### Results for formation energy and volume per atom of crystals of space group R3m

For 9 crystals of space group R3m, the formation energy and volume per atom were calculated with PBEsol using the unnamed code, and the values are given below.

| crystal | formation energy (eV/atom) | volume per atom (Å³) |
|---|---|---|
| ZrSi8SnC10 | -0.029 | 11.38 |
| MgHg4Te4Se | -0.281 | 33.12 |
| GaIn4As5 | -0.201 | 27.10 |
| Mg2Pb2TeSe3 | -0.624 | 33.80 |
| GaAgSn | 0.071 | 20.58 |
| AlIn4N5 | -0.210 | 14.46 |
| MoGeC2 | 0.597 | 12.34 |
| Cu4Ag3Pt | 0.046 | 13.94 |
| CdHg4S5 | -0.288 | 25.23 |

A tendency is seen for the volume per atom to fall as the formation energy rises: a higher formation energy mostly goes with a smaller volume per atom. This tendency is not followed by GaAgSn and ZrSi8SnC10. Although GaAgSn has the higher formation energy (0.071 eV/atom, compared with -0.029 eV/atom for ZrSi8SnC10), its volume per atom of 20.58 Å³ is larger than the 11.38 Å³ of ZrSi8SnC10. Of all entries, MoGeC2 has the highest formation energy, at 0.597 eV/atom, while Mg2Pb2TeSe3 has the lowest, at -0.624 eV/atom. It should be kept in mind that the possibility of making all of these crystals is not shown by such calculations. Some of them exist only on paper.